**Crystals that contain arsenic, calculated effective hole mass, minimum direct gap and formation energy**

Listed: effective hole mass, minimum direct gap and formation energy of 10 crystals that contain arsenic. All values were calculated with PBEsol in Quantum ESPRESSO 7.5.

\begin{tabular}{lrrr}
\hline
crystal & hole mass (mₑ) & minimum direct gap (eV) & formation energy (eV/atom) \\
\hline
Al8Sb4As3P (C2) & 0.24 & 1.1 & -0.278 \\
Ga3As2P (P6\_3mc) & 0.14 & 0.7 & -0.322 \\
Ga6AsP5 (C222) & 0.19 & 1.4 & -0.388 \\
TaRuAs (half-Heusler) & 0.62 & 1.0 & -0.422 \\
Al2Ga2AsP3 (Amm2) & 0.24 & 1.3 & -0.453 \\
Al4GaAs2P3 (R3m) & 0.26 & 1.6 & -0.489 \\
Al4AsP3 (P-4m2) & 0.31 & 1.4 & -0.538 \\
Sc4Cu2AsPSe4 (C222) & 0.89 & 0.5 & -0.917 \\
Sr6GaAs5 (P6\_3/mcm) & 0.83 & 0.9 & -1.036 \\
BaAlAsO3F2 (P-62c) & 5.30 & 2.5 & -2.488 \\
\hline
\end{tabular}

The effective hole mass of BaAlAsO3F2, 5.30 mₑ, is the largest effective hole mass in the table. At the other end stands Ga3As2P with 0.14 mₑ. A tendency is seen for the formation energy to be lower in crystals whose effective hole mass is larger.

TaRuAs and Al4GaAs2P3 run against this. TaRuAs has the larger effective hole mass (0.62 mₑ against 0.26 mₑ), but its formation energy, -0.422 eV/atom, is higher than the -0.489 eV/atom of Al4GaAs2P3. A mean effective hole mass of 0.32 mₑ is found for the 7 crystals that contain phosphorus, against 2.25 mₑ for the rest.